Using VASP at the PBE level, we calculated the volume per atom, maximum atomic spin moment and formation energy of 6 crystals of space group C2/m. The values are listed below. Note the mean atomic mass column: it comes straight from the formula rather than from the calculations.

| crystal | volume per atom (Å³) | max. spin moment of an atom (μB) | formation energy (eV/atom) | mean atomic mass (u) |
|---|---|---|---|---|
| Na2VNiO4 | 10.5 | 1.5 | -1.70 | 27.5 |
| Ti3VO8 | 10.5 | 0.9 | -2.85 | 26.9 |
| Y8Co5C12 | 14.1 | 0.0 | -0.29 | 46.0 |
| Ba2Ni5Ge4 | 19.4 | 0.0 | -0.46 | 78.1 |
| Ca2Mn2SbAs2 | 23.4 | 3.6 | -0.65 | 65.9 |
| MnNiSb6 | 24.8 | 2.1 | -0.08 | 105.5 |

At the top of the range for formation energy is MnNiSb6, with -0.08 eV/atom. At the bottom is Ti3VO8, with -2.85 eV/atom. As the mean atomic mass becomes higher, the formation energy mostly becomes higher too, with some exceptions. Compare Ba2Ni5Ge4 with Y8Co5C12: Ba2Ni5Ge4 has the higher mean atomic mass (78.1 u against 46.0 u) but the lower formation energy (-0.46 eV/atom against -0.29 eV/atom).